For 11 crystals that contain platinum, density of states near the Fermi level and Fermi velocity were computed with PBEsol, using GPAW, and are collected below.

```
crystal      structure  DOS within 0.2 eV of the Fermi level (states/eV per atom)  mean Fermi velocity (×10⁵ m/s)
CdPtPb    half-Heusler                                                       0.39                            9.39
CdPt              R-3m                                                       0.52                            7.10
GaCuPtAs          P3m1                                                       0.36                            7.05
PtGe2           P6/mmm                                                       0.68                            6.15
YCdPt             I4mm                                                       0.38                            5.66
BaPtPb           P-6m2                                                       0.63                            5.52
GaPt2W         Heusler                                                       0.80                            4.49
PtMo              Pmma                                                       0.73                            3.73
CdPd2Pt           C2/m                                                       0.87                            3.29
NiPt         CsCl type                                                       1.62                            3.00
CoCu2Pt           Pmmm                                                       1.11                            2.61
```

Looking down the density of states near the Fermi level column, the values run from 0.36 states/eV per atom for GaCuPtAs to 1.62 states/eV per atom for NiPt. Set side by side, density of states near the Fermi level and Fermi velocity mostly run against each other, a higher density of states near the Fermi level going with a lower Fermi velocity. Not every pair follows the tendency. The density of states near the Fermi level of CdPtPb is higher than that of GaCuPtAs (0.39 states/eV per atom versus 0.36 states/eV per atom), while its Fermi velocity of 9.39 ×10⁵ m/s is higher than the 7.05 ×10⁵ m/s of GaCuPtAs.